The table listed the change in volume per atom and gap between filled and empty levels of 9 point defects in crystals that contain tantalum, calculated with HSE06 in the unnamed code.

| crystal | crystal structure | defect | change in volume (%) | gap between filled and empty levels (eV) |
|---|---|---|---|---|
| TaAs | I4_1md | Zr-doped, cell of 36 atoms | 0.83 | 0.0 |
| TaBiO4 | P-1 | Zr-doped, cell of 24 atoms | -0.81 | 0.8 |
| Ta3N5 | Cmcm | V-doped, cell of 48 atoms | -0.72 | 2.1 |
| Ta2O5 | Cmmm | 5% Se | 1.88 | 2.6 |
| LaTaO4 | Cmc2_1 | 12.5% Se | 12.78 | 2.9 |
| MgTa2O6 | P4_2/mnm | S-doped, cell of 36 atoms | 3.36 | 3.2 |
| ScTaO4 | P2/c | Bi-doped, cell of 24 atoms | 1.83 | 4.0 |
| YTaO4 | P2/c | 6.25% Se | 13.48 | 4.5 |
| Sr2TaAlO6 | Fm-3m | S-doped, cell of 40 atoms | 4.06 | 4.6 |

The table showed a tendency for crystals of larger change in volume per atom to have a larger gap between filled and empty levels. Compared with Bi-doped ScTaO4, LaTaO4 with 12.5% Se had a larger change in volume per atom, 12.78 % against 1.83 %, but a smaller gap between filled and empty levels, 2.9 eV against 4.0 eV, contrary to the tendency. Of the crystals listed, YTaO4 with 6.25% Se had the largest change in volume per atom, 13.48 %, and Zr-doped TaBiO4 had the smallest change in volume per atom, -0.81 %.